### Crystals of the CdI2 type: lattice parameter c and Poisson's ratio

14 crystals of the CdI2 type, each with its lattice parameter c and Poisson's ratio. The numbers come from my rev-vdW-DF2 calculations in VASP.

<table>
<tr><th>crystal</th><th>c (Å)</th><th>Poisson's ratio</th></tr>
<tr><td>PtTe2</td><td>5.2436</td><td>0.2622</td></tr>
<tr><td>NiCl2</td><td>5.6325</td><td>0.2737</td></tr>
<tr><td>MgCl2</td><td>5.8042</td><td>0.2593</td></tr>
<tr><td>HfS2</td><td>5.8273</td><td>0.2127</td></tr>
<tr><td>TiSe2</td><td>5.9840</td><td>0.2204</td></tr>
<tr><td>NiBr2</td><td>6.0281</td><td>0.2709</td></tr>
<tr><td>WS2</td><td>6.0380</td><td>0.2194</td></tr>
<tr><td>CoBr2</td><td>6.0627</td><td>0.3016</td></tr>
<tr><td>SnSe2</td><td>6.0880</td><td>0.2634</td></tr>
<tr><td>SiSe2</td><td>6.1105</td><td>0.2250</td></tr>
<tr><td>ZrSe2</td><td>6.1402</td><td>0.2077</td></tr>
<tr><td>MnBr2</td><td>6.2159</td><td>0.2788</td></tr>
<tr><td>SnBr2</td><td>6.3040</td><td>0.2964</td></tr>
<tr><td>ZrTe2</td><td>6.6593</td><td>0.2019</td></tr>
</table>

The lattice parameter c is largest for ZrTe2, with 6.6593 Å, and smallest for PtTe2, with 5.2436 Å. In this table the lattice parameter c does not follow the Poisson's ratio in any clear way.